Table of mean nearest-neighbour distance and Debye temperature for crystals of space group Cm

Calculated values of the mean nearest-neighbour distance and Debye temperature follow for 15 crystals of space group Cm. The method is PBE, and the program is the unnamed code. Mean atomic masses are obtained from the formulas, independently of any calculation.

| crystal | mean nearest-neighbour distance (Å) | elastic Debye temperature (K) | mean atomic mass (u) |
|---|---|---|---|
| AlGa2InAs4 | 2.499 | 304.5 | 72.62 |
| TaNb2N3 | 2.223 | 711.7 | 68.13 |
| Ca2Be4As3P | 2.410 | 476.7 | 37.19 |
| K4Na2Al2As3P | 2.849 | 261.8 | 42.67 |
| MnZnS2 | 2.349 | 308.3 | 46.11 |
| AlGaIn2AsP3 | 2.452 | 336.7 | 61.77 |
| Li4GeCS6 | 2.097 | 273.5 | 25.40 |
| Cd3TeSeS | 2.653 | 178.8 | 95.98 |
| Sc2AlGaN4 | 2.121 | 763.8 | 30.33 |
| ScGa2N3 | 1.988 | 532.6 | 37.74 |
| SiGe3 | 2.441 | 390.9 | 61.49 |
| Al5GaSb2As4 | 2.513 | 333.2 | 62.32 |
| GaAlN2 | 1.919 | 724.8 | 31.18 |
| Mg2ZnCdO4 | 2.016 | 396.5 | 36.30 |
| Cd2Hg3Te3Se2 | 2.752 | 146.6 | 136.73 |

Crystals with a larger mean nearest-neighbour distance mostly have a lower Debye temperature. SiGe3 and Li4GeCS6 run against this tendency. SiGe3 has the larger mean nearest-neighbour distance, 2.441 Å against 2.097 Å, but its Debye temperature, 390.9 K, is higher than the 273.5 K of Li4GeCS6.

Highest value of Debye temperature: Sc2AlGaN4, 763.8 K. Lowest value: Cd2Hg3Te3Se2, 146.6 K. Of the crystals in the table, 4 contain nitrogen. Their mean Debye temperature is 683.2 K, against 309.8 K for the remaining ones.